## Calculated density, minimum direct gap and mean nearest-neighbour distance of crystals that contain lithium

Calculations with Quantum ESPRESSO 7.5 at the PBEsol level yielded the density, minimum direct gap and mean nearest-neighbour distance reported below for 17 crystals that contain lithium. The mean atomic mass is not a calculated result but follows directly from the chemical formula.

| crystal | structure | density (g/cm³) | minimum direct gap (eV) | mean nearest-neighbour distance (Å) | mean atomic mass (u) |
|---|---|---|---|---|---|
| KLiSe2 | P6_3/mmc | 3.15 | 0.17 | 2.71 | 51 |
| Li2CuAgS2 | P-6m2 | 4.44 | 0.19 | 2.51 | 42 |
| Li4PbN2 | I4_1/amd | 4.57 | 0.24 | 2.05 | 38 |
| NaLiHgTe2 | P-4m2 | 5.34 | 0.30 | 2.90 | 97 |
| LiLaW2Se8 | I-4 | 6.02 | 0.39 | 2.44 | 95 |
| Li5SbO | F-43m | 2.51 | 0.82 | 2.11 | 25 |
| LiCuO | Cmcm | 3.88 | 1.15 | 1.83 | 29 |
| Li2PbO3 | C2/c | 6.98 | 1.27 | 2.15 | 45 |
| LiAg3S2 | Ibam | 5.27 | 1.38 | 2.35 | 66 |
| LiInS2 | R-3m | 4.22 | 1.80 | 2.63 | 46 |
| LiAlO2 | P3m1 | 2.75 | 2.07 | 1.77 | 16 |
| Li5NCl2 | R-3m | 1.87 | 2.09 | 2.18 | 15 |
| LiNb2AgO6 | R3 | 5.76 | 2.14 | 1.96 | 40 |
| LiLaSn2O6 | I-42m | 6.30 | 2.19 | 2.13 | 48 |
| LiV2HO6 | R3 | 3.67 | 2.24 | 1.66 | 21 |
| LiVO3 | R-3 | 3.66 | 2.63 | 1.79 | 21 |
| Li2ZnCdF6 | R3 | 4.57 | 3.83 | 1.97 | 31 |

The highest density in the table is found for Li2PbO3, at 6.98 g/cm³, and the lowest for Li5NCl2, at 1.87 g/cm³. Across the table, the mean atomic mass generally follows the density: where the density is higher, the mean atomic mass is usually higher too. Not all pairs follow the trend. For Li2ZnCdF6, the density is higher than for KLiSe2 (4.57 g/cm³ against 3.15 g/cm³), while the mean atomic mass of Li2ZnCdF6 (31 u) is lower than that of KLiSe2 (51 u). Although its atoms are heavier, KLiSe2 is the less dense of the two because they take up more room, with a volume per atom of 26.9 Å³ against 11.1 Å³ for Li2ZnCdF6.